Each of the 6 sheets that contain tellurium in the table was calculated with optB88-vdW in CP2K 2026.2, and the rows give the resulting effective electron mass and band gap. Structural relaxation was not part of these runs. It had been done before, with PBE+D3(BJ).

| crystal | form | electron mass (mₑ) | band gap (eV) |
|---|---|---|---|
| BiSbTe2Se | 2 layers | 0.11 | 0.402 |
| Bi2Sb2Te4SeS | 2 layers | 0.12 | 0.440 |
| Ga2TeSe | 3 layers | 0.14 | 0.519 |
| GaInTeSe | single layer | 0.19 | 1.242 |
| WMoTeSe3 | 2 layers | 0.54 | 0.894 |
| CdMoTeO6 | 2 layers | 1.10 | 3.103 |

Crystals with a larger band gap tend to have a larger effective electron mass as well. Compare GaInTeSe with WMoTeSe3: although GaInTeSe has the larger band gap, 1.242 eV as opposed to 0.894 eV, its effective electron mass (0.19 mₑ) is smaller than that of WMoTeSe3 (0.54 mₑ). No crystal here exceeds CdMoTeO6 in band gap, which reaches 3.103 eV, and none falls below BiSbTe2Se, which comes to 0.402 eV.